## Calculated density of states near the Fermi level, maximum zone-centre phonon frequency without LO shift and minimum optical phonon frequency of crystals of space group I4/mmm that contain platinum

Calculations with VASP at the PBE level yielded the density of states near the Fermi level, maximum zone-centre phonon frequency without LO shift and minimum optical phonon frequency reported below for 11 crystals of space group I4/mmm that contain platinum.

```
crystal   DOS within 0.2 eV of the Fermi level (states/eV per atom)  max. phonon at Γ, no LO shift (cm⁻¹)  min. optical phonon at Γ (cm⁻¹)
PtBi2                                                         0.467                                  91.7                             32.0
Pt4Ru                                                         1.251                                 212.6                             62.0
AlPt2                                                         0.383                                 337.2                             66.2
FePt2                                                         0.707                                 253.9                             83.9
Al6CuPt2                                                      0.367                                 301.8                             85.2
TaAl2Pt                                                       0.589                                 302.4                             93.1
PtRu4                                                         0.975                                 231.8                             96.1
Pd2Pt                                                         2.102                                 188.0                            109.5
Pt2Si                                                         0.255                                 321.8                            128.5
Ni2Pt                                                         1.570                                 245.7                            133.0
Al2Pt                                                         0.241                                 424.5                            146.9
```

In general, a higher density of states near the Fermi level goes along with a lower maximum zone-centre phonon frequency without LO shift in this set. For Ni2Pt and PtBi2 the tendency does not hold. With 1.570 states/eV per atom, the density of states near the Fermi level of Ni2Pt is higher than the 0.467 states/eV per atom of PtBi2, yet its maximum zone-centre phonon frequency without LO shift, 245.7 cm⁻¹, is higher than 91.7 cm⁻¹. For the 4 crystals that contain aluminium, the mean density of states near the Fermi level amounts to 0.395 states/eV per atom, whereas the other crystals have a mean of 1.047 states/eV per atom.